# Surface energy and minimum direct gap of films that contain zinc

Below are surface energy and minimum direct gap of 6 films that contain zinc, calculated with PBE using the unnamed code.

```
crystal            crystal structure    film  surface energy (J/m²)  minimum direct gap (eV)
ZnSnO3(001)                     C2/m   7.6 Å                  0.767                      1.7
Zn3CdO4(11-20)                  P3m1   8.4 Å                  0.699                      1.0
ZnBe3Te2S2(11-20)                R3m   7.7 Å                  0.289                      2.5
MgZnCdO3(11-20)                 P3m1   6.3 Å                  1.167                      1.0
ZnCd2Se2S(100)                 I-4m2  10.5 Å                  0.307                      1.4
Zn3CdSe2S2(11-20)               P3m1   4.0 Å                  0.194                      2.5
```

The minimum direct gap and the surface energy tend to move in opposite directions: larger minimum direct gap, lower surface energy. Compare ZnSnO3(001) and Zn3CdO4(11-20): the minimum direct gap of ZnSnO3(001) is larger (1.7 eV against 1.0 eV), while its surface energy is higher (0.767 J/m² against 0.699 J/m²). MgZnCdO3(11-20) tops the table in surface energy with 1.167 J/m², while Zn3CdSe2S2(11-20) sits at the bottom with 0.194 J/m².